Mean nearest-neighbour distance, work function and surface energy, computed for films with (11-20) faces

We calculated mean nearest-neighbour distance, work function and surface energy for 9 films with (11-20) faces with r2SCAN, using the unnamed plane-wave code, and put the results in the table below.

| crystal | crystal structure | film | mean nearest-neighbour distance (Å) | work function (eV) | surface energy (J/m²) |
|---|---|---|---|---|---|
| Hf2Ti2C3N(11-20) | R-3m | 4.7 Å | 2.1399 | 3.7 | 3.7 |
| ZrTiC2(11-20) | R-3m | 4.8 Å | 2.1688 | 3.7 | 3.6 |
| VMoN2(11-20) | P-6m2 | 5.6 Å | 1.9955 | 4.4 | 2.8 |
| HfTiNbN3(11-20) | P3m1 | 4.6 Å | 2.0832 | 3.5 | 2.8 |
| ZnBe6Ni(11-20) | R-3m | 9.2 Å | 2.1951 | 5.1 | 1.8 |
| Al6NiCuPt2(11-20) | P3m1 | 6.2 Å | 2.4650 | 4.8 | 1.6 |
| TaGe2(11-20) | P6_222 | 4.1 Å | 2.6438 | 4.6 | 1.4 |
| ThCd2(11-20) | P6/mmm | 10.0 Å | 3.0704 | 3.9 | 1.0 |
| PdTe(11-20) | NiAs type | 8.3 Å | 2.6921 | 4.8 | 0.5 |

Crystals with a higher surface energy mostly have a smaller mean nearest-neighbour distance. One exception is Hf2Ti2C3N(11-20) against VMoN2(11-20): Hf2Ti2C3N(11-20) has the higher surface energy (3.7 J/m² versus 2.8 J/m²), but its mean nearest-neighbour distance is larger, 2.1399 Å versus 1.9955 Å.